# Calculated formation energy and minimum direct gap for crystals that contain silicon

The rows hold 10 crystals that contain silicon. Their formation energy and minimum direct gap are calculated values, obtained with PBEsol in GPAW. The mean atomic masses need no calculation. The formulas fix them.

| crystal | formation energy (eV/atom) | mean atomic mass (u) | minimum direct gap (eV) |
|---|---|---|---|
| SiO2 (Imma) | -2.7562 | 20.03 | 5.52 |
| Ca2SiO4 (P-3m1) | -2.9686 | 24.61 | 4.19 |
| ZrSiN2F2 (Fdd2) | -1.9890 | 30.89 | 3.05 |
| ZrSiO4 (P-42_1m) | -2.9516 | 30.55 | 2.66 |
| HfSi2N4 (R3m) | -1.0348 | 41.53 | 2.33 |
| HfSi2N4 (P2_1/m) | -1.1867 | 41.53 | 2.26 |
| ZnCu2SiS4 (Pmn2_1) | -0.5953 | 43.60 | 1.36 |
| Zr5SiN8 (R-3m) | -1.3921 | 42.59 | 0.80 |
| Si5GeSn2 (P-42m) | 0.1115 | 56.31 | 0.26 |
| Si2Sn (Pm) | 0.1234 | 58.29 | 0.17 |

The formation energy ranges from -2.9686 eV/atom for Ca2SiO4 to 0.1234 eV/atom for Si2Sn. Crystals with a higher mean atomic mass tend to have a higher formation energy. Zr5SiN8 breaks the tendency. With 42.59 u, its mean atomic mass is higher than the 41.53 u of HfSi2N4 (R3m). Its formation energy of -1.3921 eV/atom is lower than the -1.0348 eV/atom of HfSi2N4 (R3m). Split the table. The 3 crystals that contain oxygen average -2.8921 eV/atom in formation energy, the remaining ones -0.8519 eV/atom.